This table collects 12 crystals of space group R3. Their elastic constant C12, elastic constant C13 and elastic constant C44 were calculated with UPET 0.3.1 at the PET-MAD-S 1.6 level.

\begin{tabular}{lrrr}
\hline
crystal & C12 (GPa) & C13 (GPa) & C44 (GPa) \\
\hline
TaWMoN3 & 185.73 & 171.8 & 123.56 \\
Al3Pd4Pb & 91.74 & 94.4 & 41.18 \\
W2MoN3 & 133.24 & 264.4 & 46.53 \\
Ag3SI & 34.16 & 33.7 & 9.13 \\
Ag3SCl & 38.17 & 33.9 & 8.22 \\
Zr3Ge3N8 & 68.98 & 61.4 & 64.10 \\
Ag3SBr & 34.51 & 31.8 & 8.97 \\
Zr6CN3 & 85.16 & 100.1 & 112.49 \\
Ga3Pd4Si & 106.39 & 106.3 & 50.04 \\
Ge7Te6Se & 15.71 & 20.7 & 32.09 \\
Ta3W4 & 134.81 & 137.4 & 80.94 \\
K6NbPSe8 & 17.68 & 11.2 & 7.91 \\
\hline
\end{tabular}

- On the whole, elastic constant C13 and elastic constant C12 rise together here: a higher elastic constant C13 usually comes with a higher elastic constant C12.
- One exception is W2MoN3. Its elastic constant C13 is higher than that of TaWMoN3 (264.4 GPa against 171.8 GPa), yet its elastic constant C12 is lower (133.24 GPa against 185.73 GPa).
- Grouping the rows helps here: the crystals that contain tungsten, 3 in all, have a mean elastic constant C12 of 151.26 GPa, and the others have a mean of 54.72 GPa.